**Computed mean nearest-neighbour distance and maximum zone-centre phonon frequency without LO shift of crystals with the Heusler structure**

For 14 crystals with the Heusler structure, the table gives mean nearest-neighbour distance and maximum zone-centre phonon frequency without LO shift. The values come from PBE calculations run in VASP.

\begin{tabular}{lrr}
\hline
crystal & mean nearest-neighbour distance (Å) & max. phonon at Γ, no LO shift (cm⁻¹) \\
\hline
Mn2FeSi & 2.424 & 355 \\
VAlFe2 & 2.469 & 375 \\
Al2NiCu & 2.542 & 302 \\
Ni2PdSn & 2.642 & 210 \\
TiZnIr2 & 2.653 & 238 \\
Ni2AgSn & 2.681 & 194 \\
LiGa2Pd & 2.682 & 332 \\
ZnAl2Pd & 2.693 & 223 \\
LuInCu2 & 2.846 & 153 \\
ScCd2Ru & 2.899 & 210 \\
Ag2AuSn & 2.945 & 116 \\
Sc2AgAu & 2.960 & 205 \\
LaTiPt2 & 2.991 & 151 \\
KTl2Bi & 3.540 & 112 \\
\hline
\end{tabular}

The mean nearest-neighbour distance is largest for KTl2Bi and smallest for Mn2FeSi, at 3.540 Å and 2.424 Å respectively. On the whole, maximum zone-centre phonon frequency without LO shift runs against mean nearest-neighbour distance: where the mean nearest-neighbour distance is larger, the maximum zone-centre phonon frequency without LO shift tends to be lower. Compare LiGa2Pd with Ni2PdSn. LiGa2Pd has the larger mean nearest-neighbour distance, 2.682 Å against 2.642 Å, and still its maximum zone-centre phonon frequency without LO shift of 332 cm⁻¹ is higher than the 210 cm⁻¹ of Ni2PdSn. LiGa2Pd and ZnAl2Pd match closely in mean nearest-neighbour distance (2.682 Å, 2.693 Å) and still differ clearly in maximum zone-centre phonon frequency without LO shift (332 cm⁻¹, 223 cm⁻¹).